A comparison of formation energy and maximum zone-centre phonon frequency without LO shift across crystals of three elements

The table below collects the formation energy and maximum zone-centre phonon frequency without LO shift of 8 crystals of three elements, all of which were calculated with SevenNet-0 in SevenNet.

```
crystal          structure  formation energy (eV/atom)  max. phonon at Γ, no LO shift (cm⁻¹)
TiPd3Si8             Pm-3m                      -0.223                                245.68
TiCu2Mo              P-6m2                       0.105                                245.75
Al5Co4Ni              P4/m                      -0.649                                335.96
AlCuRh                Pmmm                      -0.322                                361.24
Li2NbSe2             P-4m2                      -0.607                                413.48
TaHgO3    cubic perovskite                      -1.909                                431.19
Hf3Ge3N8                Cc                      -0.790                                808.92
SnSO3               P2_1/m                      -1.244                                828.82
```

Of all the crystals listed, SnSO3 shows the highest maximum zone-centre phonon frequency without LO shift (828.82 cm⁻¹), while the lowest maximum zone-centre phonon frequency without LO shift belongs to TiPd3Si8 (245.68 cm⁻¹). Looking across the table, the formation energy is mostly lower where the maximum zone-centre phonon frequency without LO shift is higher, even if this does not hold for every pair of crystals. The comparison between TiCu2Mo and TiPd3Si8 does not fit this picture. The maximum zone-centre phonon frequency without LO shift of TiCu2Mo is 245.75 cm⁻¹, higher than the 245.68 cm⁻¹ of TiPd3Si8, but the formation energy of TiCu2Mo is higher, at 0.105 eV/atom compared with -0.223 eV/atom.